## Table of defect formation energy, maximum shift of a host atom and outward shift of the neighbours for point defects in crystals that contain silicon

The table lists defect formation energy, maximum shift of a host atom and outward shift of the neighbours for 18 point defects in crystals that contain silicon, calculated with r2SCAN in VASP.

```
crystal	crystal structure	defect	defect formation energy (eV)	max. shift of a host atom (Å)	mean outward shift of neighbours (Å)
Si5C	P-6m2	Si-on-C antisite, cell of 36 atoms	-2.045	0.32	0.30
HfTiSi4	F222	Ti-on-Hf antisite, cell of 36 atoms	-0.194	0.06	-0.05
Si5Ge3	Cmm2	Si-on-Ge antisite (next to 1 Ge and 3 Si), cell of 32 atoms	-0.036	0.04	-0.04
PdPtSi	I-4m2	Pd-on-Pt antisite, cell of 24 atoms	0.259	0.02	0.02
Si3As4	P-43m	As-on-Si antisite, cell of 28 atoms	0.817	0.15	0.14
CdSi2SnO6	C2/c	Sn-on-Cd antisite, cell of 40 atoms	0.991	0.46	0.17
Si2Ge3C	P3m1	C-on-Si antisite (site 1 of 2), cell of 24 atoms	1.183	0.28	-0.26
Ru5Si3	Pbam	Ru vacancy (next to 8 Ru and 6 Si), cell of 31 atoms	1.331	0.18	-0.01
SnGeSiC	P6_3mc	Sn-on-Si antisite, cell of 32 atoms	1.500	0.20	0.20
Si4GeC	P3m1	Si vacancy (site 4 of 4), cell of 23 atoms	1.765	0.19	-0.19
SiGe2	P3m1	Si vacancy (site 1 of 2), cell of 23 atoms	2.648	0.47	-0.10
Mg2Si	antifluorite	Si vacancy, cell of 47 atoms	2.914	0.03	-0.03
SiC	P3m1	C vacancy (site 2 of 3), cell of 23 atoms	3.337	0.26	0.26
Si15Ge	Amm2	Si vacancy (site 7 of 8), cell of 31 atoms	3.767	0.14	-0.09
W3MoSi8	Cmmm	W vacancy (site 1 of 2), cell of 23 atoms	3.879	0.05	-0.04
Ti5Si3	P6_3/mcm	Si vacancy, cell of 31 atoms	4.086	0.07	0.00
NbSi3C4	R3m	Si vacancy (site 1 of 3), cell of 31 atoms	5.827	0.22	0.21
TiSiO4	F-43m	Si vacancy, cell of 23 atoms	17.657	0.06	-0.06
```

- Of all entries, the Si vacancy in SiGe2 reaches the largest maximum shift of a host atom (0.47 Å), while the Pd-on-Pt antisite in PdPtSi has the smallest (0.02 Å).
- Knowing the outward shift of the neighbours of an entry says little about its maximum shift of a host atom in this table.
- For the remaining entries the mean maximum shift of a host atom is 0.20 Å, against 0.06 Å for the 3 that contain titanium.

All defects are taken as neutral, and the energies refer to atoms exchanged with the pure elements.